We calculated volume per atom and density for 19 crystals that contain titanium. The method was PBEsol, and the program was Quantum ESPRESSO.

| crystal | volume per atom (Å³) | density (g/cm³) |
|---|---|---|
| TiAl2B6 (R-3m) | 8.437 | 3.645 |
| Mg3TiB8 (P6/mmm) | 9.120 | 3.145 |
| HfTiVN3 (P-3m1) | 9.730 | 9.082 |
| Ti2ZnNiO6 (R3) | 10.008 | 5.240 |
| LiTi2O4 (spinel) | 10.415 | 3.796 |
| ZrTiN2 (P4/nmm) | 10.672 | 6.500 |
| HfTi2C3 (Immm) | 10.730 | 8.002 |
| Li2TiGeO5 (P4/nmm) | 10.732 | 3.685 |
| Hf2Ti2C3N (R-3m) | 10.938 | 9.540 |
| Hf5TiC6 (C2/m) | 11.882 | 11.790 |
| SrTi2PbO6 (I-42m) | 11.912 | 6.783 |
| La2TiZnO6 (Fm-3m) | 11.962 | 6.761 |
| Ca2TiNbO6 (Pmm2) | 12.140 | 4.335 |
| Mg2HfTiO6 (P4mm) | 12.889 | 4.779 |
| Ti2Nb2PdSi3 (Pmmm) | 14.795 | 6.625 |
| TiNbO4 (Imm2) | 17.884 | 3.169 |
| HfTi (C2/m) | 19.243 | 9.767 |
| TiPbSe3 (P4mm) | 26.476 | 6.171 |
| Ba2TiTe4 (I4/mmm) | 34.585 | 5.713 |

Hf5TiC6 has the highest density in the table, at 11.790 g/cm³. Mg3TiB8 has the lowest, at 3.145 g/cm³. Between the volume per atom and the density, this table shows no clear connection.

Density is the mean atomic mass divided by the volume per atom. With mass in u and volume in Å³, multiplying by 1.6605 gives g/cm³. With a volume per atom of 10.730 Å³, HfTi2C3 nearly matches Li2TiGeO5 at 10.732 Å³. The density is 8.002 g/cm³ for HfTi2C3 but 3.685 g/cm³ for Li2TiGeO5.